Crystals that contain vanadium: volume per atom, net spin moment per atom and formation energy

For 15 crystals that contain vanadium, the table reports the volume per atom, net spin moment per atom and formation energy, computed at the r2SCAN level in VASP.

```
crystal	structure	volume per atom (Å³)	net moment per atom (μB)	formation energy (eV/atom)
VBe12	I4/mmm	8.297	0.0	-0.115
HfTi2VO8	Cm	12.458	0.1	-3.294
Hf3VO8	Cm	13.671	0.1	-3.536
VW3O8	Cmmm	10.971	0.1	-2.250
SrZrVPbO6	F-43m	12.834	0.1	-2.866
VZnCu2S4	I-4	18.439	0.1	-0.744
VCdO3	Cmmm	16.186	0.2	-1.790
HfV3O8	C222	11.516	0.2	-2.890
Hf2VWO8	Cmmm	11.823	0.2	-3.108
Zr3VRuMoSi3	Pm	16.447	0.3	-0.814
Nb3VO8	Cmmm	11.482	0.3	-2.861
TiV2WO8	P2	10.533	0.3	-2.747
TaVO4	I4_1md	11.089	0.3	-2.973
HfNbV2N4	P4/mmm	10.346	0.5	-1.434
VF3	R-3c	12.256	0.5	-3.285
```

Within the present data, the net spin moment per atom gives little indication of the volume per atom. VZnCu2S4 shows the largest volume per atom in the set, 18.439 Å³, while VBe12 shows the smallest, 8.297 Å³.